**Calculated values of maximum atomic spin moment and surface energy for a set of films with (110) faces**

Each row below is one of 10 films with (110) faces, with its maximum atomic spin moment and surface energy as calculated by VASP using LDA.

```
crystal        crystal structure    film  max. spin moment of an atom (μB)  surface energy (J/m²)
Fe3NiB2(110)                Fmm2   3.5 Å                              2.25                  3.091
MnFe2Si(110)             Heusler   7.7 Å                              2.23                  2.846
Fe2CoCu(110)                Pmmm   6.0 Å                              2.36                  2.650
MnCo2Si(110)             Heusler   5.8 Å                              3.08                  2.541
FeCoRuSi(110)              F-43m   8.0 Å                              2.74                  2.482
MnRh(110)              CsCl type   8.4 Å                              3.46                  2.398
CoCuAg(110)                 I4mm   5.5 Å                              1.60                  1.812
Cr3Te(110)                 Fm-3m   4.2 Å                              0.00                  1.179
MnS(110)               rock salt   8.5 Å                              3.58                  1.017
CeTe(110)              CsCl type  10.6 Å                              1.13                  0.767
```

If you sort by maximum atomic spin moment, MnS(110) comes out on top with 3.58 μB, while Cr3Te(110) sits at the bottom with 0.00 μB. The maximum atomic spin moment does not follow the surface energy in any obvious pattern within this set. Grouping the rows helps here: the crystals that contain manganese, 4 in all, have a mean maximum atomic spin moment of 3.09 μB, and the others have a mean of 1.68 μB.